## Values of lattice parameter c and mean nearest-neighbour distance calculated for crystals of the NiAs type

Below are the lattice parameter c and mean nearest-neighbour distance of 19 crystals of the NiAs type, obtained from r2SCAN calculations in VASP.

| crystal | c (Å) | mean nearest-neighbour distance (Å) |
|---|---|---|
| NiS | 5.2149 | 2.36 |
| AlCu | 4.9659 | 2.49 |
| NiSb | 5.1307 | 2.58 |
| MnAs | 5.7110 | 2.59 |
| MgS | 6.1340 | 2.60 |
| SiGe | 5.7622 | 2.62 |
| CoBi | 5.3006 | 2.66 |
| ZnSe | 6.1291 | 2.67 |
| GaAs | 6.3261 | 2.67 |
| MnSe | 6.2717 | 2.70 |
| PtSn | 5.4761 | 2.74 |
| CdAu | 5.4620 | 2.79 |
| TiSn | 6.6978 | 2.81 |
| InS | 7.0423 | 2.83 |
| SbS | 7.9869 | 2.89 |
| AgBi | 5.6438 | 2.91 |
| InSe | 7.2582 | 2.95 |
| GeTe | 7.2763 | 3.01 |
| InTe | 7.6452 | 3.13 |

Crystals with a larger lattice parameter c tend to have a larger mean nearest-neighbour distance as well. The trend does not hold for MgS relative to CdAu. The lattice parameter c is larger for MgS (6.1340 Å) than for CdAu (5.4620 Å), while the mean nearest-neighbour distance is smaller for MgS (2.60 Å) than for CdAu (2.79 Å). The same irregularity appears for GaAs relative to AgBi: a larger lattice parameter c of 6.3261 Å, compared with 5.6438 Å, goes with a smaller mean nearest-neighbour distance of 2.67 Å, compared with 2.91 Å. The smallest mean nearest-neighbour distance, 2.36 Å, belongs to NiS, and the largest, 3.13 Å, to InTe. The crystals InS 2.83 Å, InSe 2.95 Å, InTe 3.13 Å differ only in one element, taken from successive rows of the same group, and their mean nearest-neighbour distance increases throughout.